The table covers 9 films with (110) faces that contain silicon. Each row gives maximum atomic spin moment and mean nearest-neighbour distance as calculated with PBE, using VASP.

```
crystal,crystal structure,film,max. spin moment of an atom (μB),mean nearest-neighbour distance (Å)
HfCoSi(110),–,"8 Å, Co at the surface",0.000,2.376
CoSi(110),CsCl type,7.9 Å,0.367,2.347
CoNiSi(110),half-Heusler,7.6 Å,0.875,2.252
NiMoSi(110),half-Heusler,9.9 Å,0.883,2.378
VPtSi(110),half-Heusler,8.2 Å,1.809,2.465
CrFeCoSi(110),F-43m,4.0 Å,2.351,2.360
FeCo2Si(110),Heusler,7.9 Å,2.925,2.385
MnNi2Si(110),–,"8 Å, Mn at the surface",3.791,2.418
Mn2RuSi(110),F-43m,4.1 Å,3.890,2.494
```

Of all the crystals here, Mn2RuSi(110) comes out with the largest mean nearest-neighbour distance (2.494 Å), while CoNiSi(110) has the smallest (2.252 Å). The maximum atomic spin moment and the mean nearest-neighbour distance mostly go together. A larger maximum atomic spin moment usually comes with a larger mean nearest-neighbour distance. CoNiSi(110) and HfCoSi(110) go against this: CoNiSi(110) has the larger maximum atomic spin moment (0.875 μB against 0.000 μB), yet its mean nearest-neighbour distance is smaller, 2.252 Å against 2.376 Å.